## A table of surface energy and mean nearest-neighbour distance for films with (110) faces

For 11 films with (110) faces, we calculated the surface energy and mean nearest-neighbour distance using MACE-MPA-0 as implemented in MACE, and the results are collected here.

```
crystal       crystal structure    film  surface energy (J/m²)  mean nearest-neighbour distance (Å)
ScAlAg2(110)            Heusler   4.6 Å                  1.000                                2.861
Li3Sb(110)                Fm-3m   9.2 Å                  0.553                                2.721
TaNbRu2(110)             P4/mmm   6.5 Å                  2.183                                2.657
NbRuSb(110)        half-Heusler   6.6 Å                  1.666                                2.637
Al3CuRu(110)               I4mm   4.4 Å                  1.300                                2.559
ZrTiSi4(110)               F222   8.6 Å                  1.980                                2.548
AlCoCu(110)        half-Heusler   5.9 Å                  1.219                                2.348
AlCoNi(110)        half-Heusler   7.8 Å                  1.445                                2.343
CdZnS2(110)               I-42d   4.0 Å                  0.291                                2.338
ZnO(110)              rock salt  10.7 Å                  1.390                                2.107
HfTiO4(110)              I4_1md   7.1 Å                  0.868                                1.920
```

Among these crystals, ScAlAg2(110) has the largest mean nearest-neighbour distance (2.861 Å) and HfTiO4(110) the smallest (1.920 Å). The surface energy does not follow the mean nearest-neighbour distance in any obvious way here.